For 7 crystals that contain tin we give the minimum direct gap and effective electron mass. All values were computed with optB88-vdW using CP2K 2026.2. The crystal structures had previously been relaxed with PBE.

| crystal | structure | minimum direct gap (eV) | electron mass (mₑ) |
|---|---|---|---|
| Ba2ZrSnO6 | Fm-3m | 3.88 | 0.450 |
| Si4SnC5 | P3m1 | 2.74 | 0.421 |
| Ba2TiSnO6 | P4/mmm | 2.52 | 0.373 |
| Si4SnC5 | R3m | 2.32 | 0.306 |
| Ge2SnTeSe2 | P3m1 | 0.49 | 0.285 |
| Zr3Sn3N8 | Imm2 | 0.94 | 0.224 |
| Ge5SnN8 | I-4 | 1.19 | 0.171 |

There is a general tendency for the minimum direct gap to increase with the effective electron mass. Compare Ge2SnTeSe2 with Ge5SnN8: the effective electron mass is 0.285 mₑ and 0.171 mₑ respectively, so Ge2SnTeSe2 has the larger effective electron mass, yet its minimum direct gap is smaller (0.49 eV against 1.19 eV). The extremes of effective electron mass are Ba2ZrSnO6 with 0.450 mₑ and Ge5SnN8 with 0.171 mₑ.

Not every crystal here need be one that can be made, since some exist only on paper, and the calculations do not settle this.